### Crystals of space group R3m: Poisson's ratio, shear modulus, transverse speed of sound and elastic constant C33

None of the numbers in this table were measured. They are the Poisson's ratio, shear modulus, transverse speed of sound and elastic constant C33 of 11 crystals of space group R3m, computed with PET-MAD-S 1.6 in UPET.

```
crystal      Poisson's ratio  shear modulus (GPa)  transverse speed of sound (km/s)  C33 (GPa)
Hg5SeS4                0.389                12.45                               1.3      80.08
Ga3In2Sb4P             0.274                25.28                               2.2     100.68
Al7Sb5As2              0.266                30.33                               2.7     112.27
Si7Pb3                 0.282                31.77                               2.5     124.12
Al5Sb2As2P             0.264                34.43                               3.0     127.90
Al5In2As5P2            0.269                36.56                               3.0     137.50
InSiP                  0.276                37.12                               3.0     153.20
Al3B2AsP4              0.225                63.09                               4.7     242.07
GaBP2                  0.213                81.06                               4.6     280.61
Zr2Si3GeN8             0.314                93.95                               4.3     334.91
TiWCN                  0.277               137.27                               3.6     435.80
```

The order of the crystals by shear modulus is identical to their order by elastic constant C33, without a single exception. The highest shear modulus belongs to TiWCN (137.27 GPa), while Hg5SeS4 has the lowest (12.45 GPa).